Each row is one of 13 point defects in crystals that contain aluminium. The columns give the distance to the site's neighbours and change in volume per atom. These were calculated in the unnamed plane-wave code with r2SCAN+SOC.

```
crystal      crystal structure                                           defect  mean distance to neighbours (Å)  change in volume (%)
TiAlCu2                Heusler                       Si-doped, cell of 32 atoms                             2.55                 -0.60
Ba3Al3Ga2             P6_3/mmc                       Cu-doped, cell of 32 atoms                             2.47                 -0.38
AlInO3                     R3c                       Si-doped, cell of 40 atoms                             1.83                 -0.34
LiZrAlPd                 F-43m                       Hf-doped, cell of 32 atoms                             2.73                 -0.27
AlPd                     P2_13                       Zn-doped, cell of 32 atoms                             2.63                  0.01
Sc2AlSi2                P4/mbm                       Ge-doped, cell of 30 atoms                             2.66                  0.11
Al6Ni3PtRu2             P4/mmm                                         8.33% Ge                             2.75                  0.51
Al5Mo                     R-3c                       Ta-doped, cell of 48 atoms                             2.79                  0.55
VAl3                    I4/mmm                                         11.1% Ta                             2.78                  1.02
NbAlRu2                Heusler                       Cd-doped, cell of 32 atoms                             2.74                  1.04
Nb4Al3                  P6/mmm                       Sn-doped, cell of 28 atoms                             2.88                  1.20
Al3Ni2                   P-3m1                       Pb-doped, cell of 30 atoms                             2.78                  2.32
Ga3AlAs4                 P-4m2  16.7% Sn, +1% biaxial strain in the (001) plane                             2.65                  2.81
```

The largest value of the distance to the site's neighbours is 2.88 Å, for Sn-doped Nb4Al3. The smallest is 1.83 Å, for Si-doped AlInO3. The change in volume per atom and the distance to the site's neighbours tend to rise together. A larger change in volume per atom mostly goes with a larger distance to the site's neighbours. Ga3AlAs4 with 16.7% Sn is an exception. Its change in volume per atom is larger than that of Ta-doped Al5Mo (2.81 % against 0.55 %). But its distance to the site's neighbours is smaller: 2.65 Å against 2.79 Å.